Below you find the minimum direct gap, shear modulus and bulk modulus of 13 crystals of three elements. None of these values were measured. They were calculated with PBEsol in GPAW 26.7.0.

```
crystal,minimum direct gap (eV),shear modulus (GPa),bulk modulus (GPa)
Al4Sb3P (P-43m),0.884,32,60.5
Al5SbAs4 (Imm2),0.846,37,67.8
Cd4Te3S (Pmm2),0.463,15,45.9
TiOsTe (half-Heusler),0.632,66,176.1
Zn3CdS4 (P-43m),1.715,29,74.5
OsTeSe (Pmn2_1),1.019,88,147.1
Zn3CdSe4 (P-43m),0.989,24,62.0
Cs3AgGe4 (Pmmn),1.203,9,17.7
Mg2SeS (P-4m2),2.711,16,52.8
AlIn3As4 (P-43m),0.222,30,60.7
TiNiSi (half-Heusler),1.289,101,172.6
Al3SbP2 (P3m1),0.760,38,72.1
BaPCl (Cc),0.655,12,34.5
```

Which crystal has the highest shear modulus? The answer is TiNiSi, with 101 GPa. The lowest shear modulus is found for Cs3AgGe4, with 9 GPa. Now compare the bulk modulus with the shear modulus. Crystals with a higher bulk modulus mostly have a higher shear modulus as well. This is a tendency, not a strict rule. Take Zn3CdS4 and Al4Sb3P as a counterexample. Their bulk modulus values are 74.5 GPa and 60.5 GPa. Their shear modulus values are 29 GPa and 32 GPa. So Zn3CdS4 has the higher bulk modulus, but its shear modulus is lower.